Crystals of space group Immm: density, formation energy and volume per atom

The table lists density, formation energy and volume per atom for 11 crystals of space group Immm. All values were calculated with MACE-MPA-0 in MACE 0.3.16.

```
crystal      density (g/cm³)  formation energy (eV/atom)  volume per atom (Å³)
Co2MoB4                7.449                      −0.414                  8.19
VW2N3                 13.008                      −0.354                  9.80
LuTiB4                 7.447                      −0.802                  9.89
HfTi2CN2               8.295                      −1.519                 10.48
Hf2NbN3               11.845                      −1.548                 11.49
Al2InFe3Co6            7.813                      −0.195                 12.22
VW2Si6                 8.118                      −0.389                 13.34
La3Ti2N3O4             6.367                      −2.611                 13.44
VPt2                  16.614                      −0.538                 14.70
Pd3Pt2                15.261                      −0.027                 15.44
ZrHf3S8                5.402                      −1.434                 22.62
```

Formation energy and volume per atom do not follow each other in any clear way in this set. Of all the crystals here, ZrHf3S8 has the largest volume per atom. Its value is 22.62 Å³. The smallest volume per atom is that of Co2MoB4, 8.19 Å³.